Calculations with PBEsol in VASP give the density, formation energy and mean nearest-neighbour distance of the 8 crystals of space group R-3m listed here. The mean atomic mass requires no calculation beyond the formula, so it is not a computed result.

| crystal | density (g/cm³) | formation energy (eV/atom) | mean nearest-neighbour distance (Å) | mean atomic mass (u) |
|---|---|---|---|---|
| Rb4AsF | 3.49 | -0.9355 | 2.99 | 72.6 |
| Al2SbCl | 3.77 | -0.0928 | 2.83 | 52.8 |
| Li4Au | 4.28 | -0.1522 | 2.78 | 44.9 |
| Ba2SrP2O8 | 5.07 | -3.0068 | 1.78 | 42.5 |
| Al7Mo6 | 6.66 | -0.1003 | 2.54 | 58.8 |
| CoRuSi2Ge2 | 6.89 | -0.2663 | 2.35 | 60.2 |
| Au4C3 | 13.86 | 1.6146 | 2.09 | 117.7 |
| Hf3W2N5 | 15.05 | -1.1995 | 2.20 | 97.3 |

The mean nearest-neighbour distance ranges from 1.78 Å for Ba2SrP2O8 to 2.99 Å for Rb4AsF. Crystals with a higher density tend to have a smaller mean nearest-neighbour distance. One counterexample is CoRuSi2Ge2, whose density of 6.89 g/cm³ is higher than that of Ba2SrP2O8 (5.07 g/cm³), although its mean nearest-neighbour distance, 2.35 Å, is larger than the 1.78 Å of Ba2SrP2O8.